Listed below are the maximum zone-centre phonon frequency without LO shift and minimum optical phonon frequency of 16 crystals of space group Pm that contain sulfur. The numbers come from calculations with MACE-MPA-0+D3(BJ) as the method and MACE as the code. The mean atomic mass is given for reference and is obtained from the formula alone.

```
crystal	max. phonon at Γ, no LO shift (cm⁻¹)	min. optical phonon at Γ (cm⁻¹)	mean atomic mass (u)
Na2C2SN2O	2200.11	63.66	18
Zn3BeCd4S8	506.99	34.05	57
W2Mo2SeS7	461.45	25.26	72
ZrHfTi2S8	344.82	76.15	52
HfSn3Se3S5	319.44	24.66	78
GeSn3Se3S5	319.36	26.53	69
PtSn3Se3S5	319.07	25.40	79
GeSnSe2S2	316.33	69.06	69
HfPtSe2S2	313.79	70.81	99
TiSn3Se3S5	312.35	-60.94	67
ZrSnSe2S2	305.24	57.83	72
HfSnSe2S2	302.10	55.39	87
Hf2Se3S	292.58	54.19	104
Ga8Te2Se5S	290.80	20.98	77
In4Se3S	267.85	45.86	91
In4Te2SeS	254.92	37.43	103
```

The maximum zone-centre phonon frequency without LO shift spans from 254.92 cm⁻¹ for In4Te2SeS to 2200.11 cm⁻¹ for Na2C2SN2O. As a rule, where the mean atomic mass is higher, the maximum zone-centre phonon frequency without LO shift is lower. The mean atomic mass of HfSn3Se3S5 is higher than that of TiSn3Se3S5, 78 u compared with 67 u, and still its maximum zone-centre phonon frequency without LO shift is higher: 319.44 cm⁻¹ for HfSn3Se3S5, 312.35 cm⁻¹ for TiSn3Se3S5. A further exception is HfPtSe2S2: its mean atomic mass of 99 u is higher than that of Ga8Te2Se5S (77 u), yet its maximum zone-centre phonon frequency without LO shift of 313.79 cm⁻¹ is higher than that of Ga8Te2Se5S, which is 290.80 cm⁻¹. Averaged over the 13 crystals that contain selenium, the maximum zone-centre phonon frequency without LO shift is 313.48 cm⁻¹, and over the remaining ones it is 1017.31 cm⁻¹. In the phonon table, negative frequencies stand for imaginary ones. An imaginary frequency means that the structure is not stable in this form.